### Calculated minimum optical phonon frequency, maximum zone-centre phonon frequency without LO shift and density of crystals of space group R-3m

The minimum optical phonon frequency, maximum zone-centre phonon frequency without LO shift and density in this table rest on calculations with MACE-MPA-0+D3(BJ) in MACE and cover 14 crystals of space group R-3m.

| crystal | min. optical phonon at Γ (cm⁻¹) | max. phonon at Γ, no LO shift (cm⁻¹) | density (g/cm³) |
|---|---|---|---|
| K2BrCl | 84 | 150 | 2.4 |
| NaLaTe2 | 89 | 163 | 5.2 |
| La2GeBr2 | 58 | 183 | 5.0 |
| Bi2Te2S | 45 | 220 | 7.6 |
| Bi3SbS6 | 47 | 275 | 6.2 |
| Mg2TeSe | 81 | 295 | 4.7 |
| CaZn3O4 | 88 | 536 | 5.8 |
| HfBrN | 75 | 595 | 8.1 |
| YSc4N5 | 118 | 648 | 4.7 |
| Zr3HfO8 | 81 | 660 | 7.2 |
| LiTaN2 | -190 | 725 | 7.2 |
| Al4C3 | 163 | 798 | 3.0 |
| Cs2ZnS2O6 | 76 | 848 | 4.3 |
| Ba2ZnB2O6 | 36 | 1149 | 5.4 |

The maximum zone-centre phonon frequency without LO shift ranges from 150 cm⁻¹ for K2BrCl to 1149 cm⁻¹ for Ba2ZnB2O6. Knowing the maximum zone-centre phonon frequency without LO shift of a crystal here says little about its minimum optical phonon frequency. A negative value in the phonon table marks an imaginary frequency, and an imaginary frequency shows that the structure is not stable in this form.